Calculations with HSE06, performed in VASP, yield the maximum atomic spin moment and maximum gap near the Fermi level of the 10 point defects in crystals that contain tin listed below. The crystal structures had previously been relaxed with PBE.

| crystal | crystal structure | defect | max. spin moment of an atom (μB) | max. gap near the Fermi level (eV) |
|---|---|---|---|---|
| TiSnPb2O6 | I4mm | 16.7% F | 0.34 | 1.7 |
| SnSe2 | – | Se vacancy, sheet, cell of 35 atoms | 0.00 | 1.2 |
| Si2SnO6 | C2 | Al-doped, cell of 36 atoms | 0.18 | 4.3 |
| GeSnP4O14 | P1 | 25% Si | 0.40 | 4.9 |
| Rb2Sn2O3 | R-3m | Ca-doped, cell of 28 atoms | 0.15 | 1.6 |
| SnSiO4 | C222_1 | In-doped, cell of 24 atoms | 0.34 | 3.4 |
| GeSnSe4 | I-4 | In-doped, +1.5% biaxial strain in the (001) plane, cell of 30 atoms | 0.08 | 2.0 |
| Si5SnC6 | P3m1 | C interstitial, cell of 37 atoms | 0.38 | 1.1 |
| Sn3N4 | Fd-3m | Sn vacancy (4-fold site), cell of 27 atoms | 0.62 | 0.7 |
| Cs2SnCl6 | Fm-3m | Al-doped, cell of 36 atoms | 0.13 | 3.3 |

Of all crystals listed, GeSnP4O14 with 25% Si has the largest maximum gap near the Fermi level (4.9 eV) and the Sn vacancy in Sn3N4 the smallest (0.7 eV). For the crystals in the table, the maximum gap near the Fermi level does not follow the maximum atomic spin moment in any evident way. Of the crystals listed, 5 contain oxygen. Their mean maximum gap near the Fermi level is 3.2 eV, while that of the others is 1.7 eV.